The table below lists 13 crystals that contain strontium. For each crystal it gives the volume per atom and band gap. All values were calculated with HSE06 in the unnamed plane-wave code.

| crystal | structure | volume per atom (Å³) | band gap (eV) |
|---|---|---|---|
| Sr2SiO4 | I4/mmm | 11.9 | 5.86 |
| Ba2SrS3 | Immm | 31.1 | 3.19 |
| Sr2HgPt | R3m | 36.8 | 0.00 |
| SrNiF6 | R-3m | 12.4 | 4.10 |
| SrN6 | Fddd | 15.2 | 5.00 |
| Sr3Ru2O7 | I4/mmm | 13.0 | 0.00 |
| KSrHf2O6 | P4/mmm | 14.2 | 0.00 |
| SrIrAs | P6_3/mmc | 23.2 | 0.00 |
| BaSr2Fe3O9 | P-3m1 | 11.6 | 0.00 |
| BaSrO4 | Cmmm | 15.4 | 4.13 |
| BaSr3O4 | Pm-3m | 18.2 | 3.92 |
| SrNi2Ge2 | I4/mmm | 17.9 | 0.00 |
| SrBi2O6 | P-31m | 15.9 | 2.92 |

Compare BaSr3O4 and SrNi2Ge2. Their volume per atom is almost the same, 18.2 Å³ and 17.9 Å³. Their band gap is clearly different, 3.92 eV and 0.00 eV. Sorting the crystals by volume per atom does not sort them by band gap. No clear link between the two appears here.